# Maximum atomic spin moment, band gap and volume per atom calculated for crystals of space group I4/m

Listed below are 8 crystals of space group I4/m together with their maximum atomic spin moment, band gap and volume per atom. These quantities were computed at the r2SCAN level, and VASP 6.6.1 was used for all calculations.

```
crystal    max. spin moment of an atom (μB)  band gap (eV)  volume per atom (Å³)
Ca2NiWO6                               1.67           1.88                 11.52
Sr2NiTeO6                              1.70           1.75                 12.37
Sr2NiMoO6                              1.67           1.70                 12.15
Sr2RuSnO6                              1.50           0.31                 12.86
Sr2HfRuO6                              1.45           0.00                 12.86
V4CrN5                                 2.61           0.00                  8.76
Sr2FePbO6                              3.32           0.00                 13.14
Ti4CrN5                                2.61           0.00                  9.43
```

The smallest volume per atom is obtained for V4CrN5, with 8.76 Å³, and the largest for Sr2FePbO6, with 13.14 Å³. Within this set, the volume per atom and the maximum atomic spin moment appear to be unrelated.